Basal-plane Drude plasma energy, bulk modulus and formation energy for a set of crystals of two elements

This table holds calculated basal-plane Drude plasma energy, bulk modulus and formation energy for 9 crystals of two elements. The method is PBEsol, the program VASP.

| crystal | structure | basal-plane Drude plasma energy (eV) | bulk modulus (GPa) | formation energy (eV/atom) |
|---|---|---|---|---|
| TaAl3 | P4/mmm | 6.15 | 114 | -0.10 |
| In2Ir | P4/mmm | 4.89 | 113 | -0.11 |
| NbZn | P4/mmm | 6.73 | 162 | -0.09 |
| Ta2Nb | CdI2 type | 7.12 | 201 | 0.00 |
| TiAl | P-3m1 | 5.04 | 108 | -0.15 |
| AgPb | P4/nmm | 7.41 | 59 | 0.06 |
| TaNb2 | I4/mmm | 8.59 | 192 | -0.01 |
| LiPt5 | P6/mmm | 5.06 | 188 | -0.06 |
| NiPt | P4/mmm | 7.26 | 250 | -0.09 |

- Basal-plane Drude plasma energy and formation energy tend to rise together, with a higher basal-plane Drude plasma energy mostly paired with a higher formation energy.
- Exceptions exist. For NbZn, the basal-plane Drude plasma energy is 6.73 eV and the formation energy -0.09 eV/atom, for LiPt5 they are 5.06 eV and -0.06 eV/atom, so the basal-plane Drude plasma energy of NbZn is higher while its formation energy is lower.
- The basal-plane Drude plasma energy is highest for TaNb2 and lowest for In2Ir, at 8.59 eV and 4.89 eV.
- The 3 crystals that contain niobium have a mean basal-plane Drude plasma energy of 7.48 eV, the others one of 5.97 eV.
- The basal-plane Drude plasma energy hardly differs between Ta2Nb (7.12 eV) and NiPt (7.26 eV), while the formation energy does (0.00 eV/atom against -0.09 eV/atom).